What you see in the table are the band gaps of 13 crystals that contain nitrogen, calculated with LDA using ABINIT. We took the structures as relaxed with PBEsol and did not relax them again. The mean atomic mass is just the formula's atomic masses averaged, so it is not an output of the calculations.

| crystal | band gap (eV) | mean atomic mass (u) |
|---|---|---|
| TaN (WC type) | 0.00 | 97.5 |
| HfN (WC type) | 0.00 | 96.2 |
| Ba2BrN (R-3m) | 0.90 | 92.1 |
| HfSnNO (R3m) | 0.00 | 81.8 |
| Hf3Mo3CN5 (P2/m) | 0.00 | 75.4 |
| HfTiN2 (P4/mmm) | 0.00 | 63.6 |
| MoN (P6_3mc) | 0.00 | 55.0 |
| Zr3Sn3N8 (R-3m) | 1.70 | 53.0 |
| Mg2CdN2 (P-3m1) | 0.50 | 37.8 |
| GaAl3N4 (Pm) | 3.58 | 25.8 |
| MgSiN2 (I-42d) | 3.39 | 20.1 |
| LiPN2 (I-42d) | 3.62 | 16.5 |
| Li6AsN (P-6m2) | 0.27 | 16.3 |

- The 4 crystals that contain hafnium have a mean band gap of 0.00 eV. For the rest, the mean is 1.55 eV.
- As a rough pattern, crystals with a larger band gap tend to have a lower mean atomic mass, though not every pair follows it.
- Ba2BrN and MoN go against the trend. Ba2BrN has the larger band gap of the two (0.90 eV versus 0.00 eV), but its mean atomic mass of 92.1 u is higher than the 55.0 u we get for MoN.

Calculated with LDA, band gaps tend to be smaller than what is measured.